### Computed elastic constant C13, elastic constant C12 and volume per atom for crystals of three elements

For 7 crystals of three elements, the table gives the elastic constant C13, elastic constant C12 and volume per atom as LDA calculations in CP2K 2026.2 yield them.

\begin{tabular}{lrrrr}
\hline
crystal & structure & C13 (GPa) & C12 (GPa) & volume per atom (Å³) \\
\hline
GaAgTe2 & I-42d & 45 & 45.8 & 29.391 \\
ZnHgS2 & P3m1 & 53 & 55.5 & 21.532 \\
La2GeBr2 & R-3m & 16 & 21.8 & 31.561 \\
GeSnTe2 & P4/mmm & 0 & 58.7 & 28.061 \\
AlInO3 & R3c & 92 & 160.0 & 9.963 \\
Ga3InS4 & P3m1 & 13 & 31.6 & 21.711 \\
Hg4TeSe3 & P3m1 & 38 & 47.3 & 29.560 \\
\hline
\end{tabular}

- The volume per atom ranges from 9.963 Å³ for AlInO3 to 31.561 Å³ for La2GeBr2.
- As a rule, the crystals with the larger volume per atom show the lower elastic constant C12.
- Hg4TeSe3 and Ga3InS4 run against this trend: Hg4TeSe3 has the larger volume per atom (29.560 Å³ against 21.711 Å³), yet its elastic constant C12 is higher, 47.3 GPa against 31.6 GPa.